### Exercise: maximum gap near the Fermi level, substitution energy and distance to the site's neighbours of point defects in crystals that contain indium

The table lists 11 point defects in crystals that contain indium together with their maximum gap near the Fermi level, substitution energy and distance to the site's neighbours. All values were calculated with PBEsol in VASP.

```
crystal	crystal structure	defect	max. gap near the Fermi level (eV)	substitution energy (eV)	mean distance to neighbours (Å)
GaInO3	R3c	Si-doped, cell of 40 atoms	1.541	-1.09	1.843
Al2Ga3InN6	Pm	Sc-doped, cell of 24 atoms	1.453	-0.11	2.059
In2O3	R-3c	Lu-doped, cell of 30 atoms	1.303	-4.69	2.226
Sc3InN4	Cmmm	Mg-doped, cell of 32 atoms	0.657	-1.23	2.270
Al2GaInO6	Cm	Cd-doped, cell of 30 atoms	2.305	6.39	2.270
Y3InN4	R-3m	Zr-doped, cell of 32 atoms	0.725	-0.13	2.290
AlGa4InP6	P3m1	Ti-doped, cell of 36 atoms	0.469	0.44	2.396
In2CdSe4	P-42m	Ga-doped, cell of 28 atoms	0.772	0.58	2.447
Ga5InP6	P3m1	Cd-doped, cell of 36 atoms	0.779	1.25	2.497
Ga3InP4	R3m	Hg-doped, +3% biaxial strain in the (0001) plane, cell of 32 atoms	0.547	1.59	2.524
AlInS3	R-3	Sn-doped, cell of 30 atoms	0.868	2.46	2.608
```

The distance to the site's neighbours and the substitution energy go roughly hand in hand here. A larger distance to the site's neighbours generally comes with a higher substitution energy. An example against the trend is Ga-doped In2CdSe4 compared with Cd-doped Al2GaInO6. With 2.447 Å against 2.270 Å, Ga-doped In2CdSe4 has the larger distance to the site's neighbours. Its substitution energy, however, is lower: 0.58 eV against 6.39 eV. Look at the column for the substitution energy. Its largest entry, 6.39 eV, is that of Cd-doped Al2GaInO6. Its smallest entry, −4.69 eV, is that of Lu-doped In2O3. Two conventions apply. The defects are neutral. Their energies are for atoms exchanged with the pure elements.